**Overview of density and lattice parameter a for crystals of space group F-43m that contain iridium**

This page gives calculated density and lattice parameter a for 7 crystals of space group F-43m that contain iridium. The calculations were done in GPAW at the r2SCAN level. Unlike the other columns, the mean atomic mass needs no calculation beyond the formula.

```
crystal,mean atomic mass (u),density (g/cm³),a (Å)
HfTlIrRu,169.0,16.44,6.49
Li2CdIr,79.6,8.62,6.26
LiCoIrSi,71.5,10.64,5.63
TaAlAgIr,127.0,13.26,6.34
Li2GaIr,69.0,8.68,5.95
HfAlIrRu,124.7,13.53,6.26
HfInIrRu,146.7,14.61,6.44
```

There is a rough trend that the mean atomic mass is higher where the lattice parameter a is larger. The trend breaks for Li2GaIr and LiCoIrSi. Li2GaIr has a lattice parameter a of 5.95 Å and LiCoIrSi one of 5.63 Å, yet the mean atomic mass is 69.0 u for Li2GaIr and 71.5 u for LiCoIrSi, so lower for Li2GaIr. Calculations like these don't tell us whether all of these crystals can actually be made, and some of them exist only on paper.